**Crystals that contain phosphorus and their minimum direct gap and formation energy**

Below are the minimum direct gap and formation energy of 7 crystals that contain phosphorus. All values were calculated with optPBE-vdW using VASP.

```
crystal	minimum direct gap (eV)	formation energy (eV/atom)
SiBPN4 (R3)	4.6	-0.87
Zn2GaPN4 (I-4)	2.8	-0.50
ZnAlPSe (R3m)	1.9	-0.71
Al5InP6 (C222)	1.8	-0.64
B3SbAsP (Cm)	1.2	0.04
Al3SbAsP (Cm)	1.1	-0.47
ZnInPTe (R3m)	0.2	-0.34
```

Of the crystals in the table, SiBPN4 has the largest minimum direct gap, at 4.6 eV, and ZnInPTe the smallest, at 0.2 eV. On the whole, the minimum direct gap goes down as the formation energy goes up, although some crystals may not fit the trend. A case that breaks the pattern is Zn2GaPN4 next to ZnAlPSe. Its formation energy is higher, −0.50 eV/atom compared with −0.71 eV/atom, and still its minimum direct gap is larger, 2.8 eV compared with 1.9 eV.